## Crystals of the CdI2 type and their calculated minimum optical phonon frequency, lattice parameter a and maximum zone-centre phonon frequency without LO shift

For 12 crystals of the CdI2 type, the minimum optical phonon frequency, lattice parameter a and maximum zone-centre phonon frequency without LO shift were computed at the vdW-DF-cx level with SIESTA. The results are collected in the table.

| crystal | min. optical phonon at Γ (cm⁻¹) | a (Å) | max. phonon at Γ, no LO shift (cm⁻¹) |
|---|---|---|---|
| SnS2 | 199 | 3.7078 | 328.3 |
| HfTe2 | 99 | 3.9339 | 182.5 |
| TiS2 | 152 | 3.3783 | 374.5 |
| ZrS2 | 156 | 3.6264 | 326.3 |
| TiSe2 | 136 | 3.5356 | 295.1 |
| CoCl2 | 167 | 3.3915 | 267.6 |
| CoO2 | 458 | 2.7918 | 567.0 |
| SnTe2 | 108 | 4.3777 | 145.9 |
| VS2 | 245 | 3.1671 | 437.8 |
| PtS2 | 290 | 3.5734 | 339.0 |
| PtTe2 | 100 | 4.0678 | 167.4 |
| NiSe2 | 130 | 3.5766 | 274.3 |

The lattice parameter a ranges from 2.7918 Å for CoO2 to 4.3777 Å for SnTe2. Where the lattice parameter a is larger, the maximum zone-centre phonon frequency without LO shift is, as a rule, lower. An exception is formed by SnS2 and CoCl2: the lattice parameter a of SnS2 (3.7078 Å) is larger than that of CoCl2 (3.3915 Å), yet its maximum zone-centre phonon frequency without LO shift (328.3 cm⁻¹) is higher than that of CoCl2 (267.6 cm⁻¹). The 3 crystals that contain tellurium have a mean lattice parameter a of 4.1265 Å, the others one of 3.4165 Å.